### Elastic constant C44 and transverse speed of sound: values for crystals that contain magnesium

Listed here are 17 crystals that contain magnesium with their elastic constant C44 and transverse speed of sound. The values were calculated with SevenNet-0, using SevenNet 0.13.0. It should be borne in mind that calculations of this sort cannot establish whether all of these crystals can be made. Some exist only on paper.

```
crystal              C44 (GPa)  transverse speed of sound (km/s)
MgZnGa4O8 (F-43m)           93                               3.4
Ca2MgSO6 (Fm-3m)            80                               4.5
MgHfCdGeO6 (R3)             78                               3.3
Ca3MgO4 (P4/mmm)            72                               4.6
MgFeCo2 (Heusler)           70                               2.7
Mg4SiGeO8 (P3m1)            62                               4.0
Mg4Zn3NiO8 (P3m1)           39                               3.1
Mg2SeS (R-3m)               29                               3.0
MgCdS2 (P-4m2)              27                               2.3
Ba3CaMg2B3O9F3 (R3)         25                               2.5
MgGeO2 (R-3m)               23                               2.9
LiMg2Cd3O8 (R3m)            22                               2.3
LiMg (CsCl type)            20                               2.9
MgAg (P3m1)                 19                               1.8
Mg2Cu3O5 (R3m)              17                               2.2
MgGa2Te4 (I-4)              15                               1.5
MgZr3 (Pm-3n)               10                               1.7
```

In this table the highest elastic constant C44 belongs to MgZnGa4O8 (93 GPa) and the lowest to MgZr3 (10 GPa). Crystals with a higher elastic constant C44 tend to have a higher transverse speed of sound as well, although the relation is not strict. One exception is MgCdS2: its elastic constant C44 of 27 GPa is higher than the 20 GPa of LiMg, but its transverse speed of sound, 2.3 km/s, is lower than that of LiMg, 2.9 km/s. A further exception is found in MgZnGa4O8 and Ca3MgO4. Although the elastic constant C44 of MgZnGa4O8 is higher, at 93 GPa compared with 72 GPa, its transverse speed of sound (3.4 km/s) is lower than that of Ca3MgO4 (4.6 km/s).